Crystals with the antifluorite structure: shear modulus, elastic constant C44 and lattice parameter a

Listed below are 8 crystals with the antifluorite structure with their shear modulus, elastic constant C44 and lattice parameter a, as obtained from SevenNet-l3i5 calculations in SevenNet 0.13.0.

```
crystal  shear modulus (GPa)  C44 (GPa)  a (Å)
Ba2Si                   8.58       5.25   8.07
Cu2S                   13.31      23.39   5.55
Sr2Si                  14.62      11.41   7.69
Pt2Si                  16.70      28.80   5.74
Ca2Si                  18.91      15.38   7.17
Mg2Si                  24.96      24.93   6.36
Ni2Si                  48.88      54.92   5.31
Co2Si                  70.72      69.86   5.25
```

A tendency is seen for the lattice parameter a to be smaller where the elastic constant C44 is higher. An exception to this tendency is Pt2Si: its elastic constant C44 is higher than that of Cu2S (28.80 GPa against 23.39 GPa), yet its lattice parameter a is larger (5.74 Å against 5.55 Å). The series Mg2Si 24.93 GPa, Ca2Si 15.38 GPa, Sr2Si 11.41 GPa, Ba2Si 5.25 GPa differs only in one element, taken from successive periods of the same group. The elastic constant C44 becomes smaller at every step.